**Calculated net spin moment per atom, formation energy and band gap on the k-point mesh of crystals that contain caesium**

The table below holds the net spin moment per atom, formation energy and band gap on the k-point mesh of 7 crystals that contain caesium, obtained from PBE+U calculations performed in VASP. Zero stands for any gap under 0.1 eV. Unlike the other columns, the mean atomic mass comes directly from the formula, not from the calculations. Some of the crystals considered here are hypothetical, and calculations of this type cannot show whether they can be prepared.

```
crystal                net moment per atom (μB)  formation energy (eV/atom)  gap on the k-point mesh (eV)  mean atomic mass (u)
Cs2ZrCo3F12 (R-3m)                         0.17                      −3.029                           3.2                  42.3
Cs2LiCoF6 (P-3m1)                          0.40                      −2.798                           2.0                  44.6
Cs2CoF4 (I4/mmm)                           0.43                      −2.721                           3.4                  57.2
Cs2RbCoF5 (P4/mbm)                         0.33                      −2.674                           3.2                  56.1
CsVAs2O8 (C2/m)                            0.00                      −1.934                           1.2                  38.5
Cs2Ga2Co2O7 (C2/m)                         0.00                      −1.705                           1.8                  48.9
CsRbMnO2 (P2_12_12_1)                      0.00                      −1.512                           0.5                  61.1
```

Crystals that contain oxygen, 3 in number, average 0.00 μB in net spin moment per atom, while the rest average 0.33 μB. Crystals with a larger band gap on the k-point mesh tend to have a larger net spin moment per atom as well. Cs2ZrCo3F12 departs from this trend: its band gap on the k-point mesh of 3.2 eV exceeds the 2.0 eV of Cs2LiCoF6, yet its net spin moment per atom of 0.17 μB is smaller than the 0.40 μB of Cs2LiCoF6.